Logged here are 6 crystals of three elements with their Debye temperature and volume per atom, computed at the PBE level using GPAW.

```
crystal,structure,elastic Debye temperature (K),volume per atom (Å³)
B3P2N,Imm2,1180.43,9.70
ZrTa2B6,R-3m,717.37,9.52
Sc2InN3,I4/mmm,673.10,11.98
PbZrO3,cubic perovskite,429.45,14.58
Li3SbS4,P-43m,188.80,29.56
In2TeS,Pmn2_1,156.61,30.81
```

Volume per atom runs from 9.52 Å³ for ZrTa2B6 up to 30.81 Å³ for In2TeS. Taken across the table, the crystals with the larger volume per atom mostly show the lower Debye temperature. Compare B3P2N and ZrTa2B6. Although B3P2N has the larger volume per atom (9.70 Å³, with 9.52 Å³ for ZrTa2B6), its Debye temperature is higher, at 1180.43 K against 717.37 K. Nearly matching volume per atom values, 9.70 Å³ for B3P2N and 9.52 Å³ for ZrTa2B6, sit alongside a clear difference in Debye temperature, 1180.43 K against 717.37 K.